**Table of maximum atomic spin moments, crystals of space group Cmmm**

Calculations with HSE06 in VASP gave maximum atomic spin moments for 7 crystals of space group Cmmm. The results are listed below. Before these calculations, the structures had been relaxed with PBE. The column for mean atomic mass is not a result of the calculations. It is taken from the formula.

```
crystal    mean atomic mass (u)  max. spin moment of an atom (μB)
HfTiTa2O8                 59.69                             0.886
VBiN2F2                   54.32                             1.408
HfV2MoO8                  42.03                             1.515
TaNb2VSe8                 87.46                             2.110
TaNb2VO8                  45.47                             2.310
VCrO4                     27.82                             2.697
MnGeO4                    31.93                             2.950
```

MnGeO4 has the largest maximum atomic spin moment in the table, 2.950 μB. The smallest maximum atomic spin moment belongs to HfTiTa2O8, with 0.886 μB. A higher mean atomic mass mostly goes with a smaller maximum atomic spin moment. TaNb2VSe8 does not follow this. Its mean atomic mass is higher than that of VBiN2F2, 87.46 u against 54.32 u. Yet its maximum atomic spin moment is larger: 2.110 μB against 1.408 μB.